The table below lists the lattice parameter a, shear modulus and transverse speed of sound of 13 crystals of space group F-43m, all calculated with rigid-ion Morse in LAMMPS.

```json
[
  {"crystal": "GeSnO4", "a (Å)": 8.40, "shear modulus (GPa)": 20, "transverse speed of sound (km/s)": 2.67},
  {"crystal": "Mg4SiSnO8", "a (Å)": 8.45, "shear modulus (GPa)": 58, "transverse speed of sound (km/s)": 3.75},
  {"crystal": "BaSrZrGeO6", "a (Å)": 8.03, "shear modulus (GPa)": 95, "transverse speed of sound (km/s)": 3.92},
  {"crystal": "TiZn4SiO8", "a (Å)": 8.24, "shear modulus (GPa)": 85, "transverse speed of sound (km/s)": 3.91},
  {"crystal": "BaSrZrTiO6", "a (Å)": 8.13, "shear modulus (GPa)": 91, "transverse speed of sound (km/s)": 3.99},
  {"crystal": "Mg4ZrSnO8", "a (Å)": 8.74, "shear modulus (GPa)": 33, "transverse speed of sound (km/s)": 2.76},
  {"crystal": "Zn4SiSnO8", "a (Å)": 8.37, "shear modulus (GPa)": 52, "transverse speed of sound (km/s)": 2.92},
  {"crystal": "MgZnAl4O8", "a (Å)": 8.06, "shear modulus (GPa)": 84, "transverse speed of sound (km/s)": 4.50},
  {"crystal": "MgSc4ZnO8", "a (Å)": 8.74, "shear modulus (GPa)": 73, "transverse speed of sound (km/s)": 4.29},
  {"crystal": "Ni4SiGeO8", "a (Å)": 8.19, "shear modulus (GPa)": 98, "transverse speed of sound (km/s)": 4.18},
  {"crystal": "CaCr4CoO8", "a (Å)": 8.62, "shear modulus (GPa)": 46, "transverse speed of sound (km/s)": 3.18},
  {"crystal": "MgCr4NiO8", "a (Å)": 8.38, "shear modulus (GPa)": 73, "transverse speed of sound (km/s)": 3.94},
  {"crystal": "Mg4TiSnO8", "a (Å)": 8.57, "shear modulus (GPa)": 61, "transverse speed of sound (km/s)": 3.85}
]
```

The shear modulus and the lattice parameter a broadly move in opposite directions here, with a higher shear modulus typically paired with a smaller lattice parameter a. The tendency does not hold for MgSc4ZnO8 and GeSnO4. Although the shear modulus of MgSc4ZnO8 is higher (73 GPa against 20 GPa), its lattice parameter a is larger than that of GeSnO4 (8.74 Å against 8.40 Å).

It should be kept in mind that some of these crystals exist only on paper, and calculations like these cannot show whether they can be made.